## Band gap and effective electron mass of crystals that contain indium

For 11 crystals that contain indium the calculated band gap and effective electron mass are given below. The calculations used r2SCAN and were run in VASP. Structural relaxation was done beforehand with PBEsol. Unlike the other columns, the mean atomic mass is taken from the formula rather than calculated.

| crystal | structure | mean atomic mass (u) | band gap (eV) | electron mass (mₑ) |
|---|---|---|---|---|
| Rb2KInF6 | Fm-3m | 43.9 | 6.266 | 0.6 |
| Sc2GaInSi4O14 | C2 | 27.8 | 4.558 | 0.6 |
| ScInSi2O7 | C2 | 29.8 | 4.293 | 0.5 |
| RbInH8N4 | P4/n | 18.9 | 2.937 | 0.4 |
| NbInO4 | P-4m2 | 45.3 | 2.364 | 0.7 |
| YAl2InN4 | Pmm2 | 39.2 | 1.816 | 0.2 |
| ScAlInN3 | P3m1 | 38.1 | 1.701 | 0.3 |
| K2AlInTe4 | I-42m | 91.3 | 1.626 | 0.3 |
| Y6AlInN8 | P-42m | 49.2 | 1.091 | 0.3 |
| GaIn3P4 | R3m | 67.3 | 0.936 | 0.1 |
| LuScInN3 | I4mm | 62.8 | 0.823 | 0.3 |

NbInO4 has the largest effective electron mass here, at 0.7 mₑ, and GaIn3P4 the smallest, at 0.1 mₑ. In most pairs of crystals, the one with the larger band gap also has the larger effective electron mass. YAl2InN4 and Y6AlInN8 go against this tendency. YAl2InN4 has the larger band gap (1.816 eV against 1.091 eV), yet its effective electron mass is smaller (0.2 mₑ against 0.3 mₑ). Taking the 3 crystals that contain oxygen separately, their mean effective electron mass comes to 0.6 mₑ, while the others average 0.3 mₑ.

Some of these crystals exist only on paper, and calculations of this kind cannot show whether all of them can be made.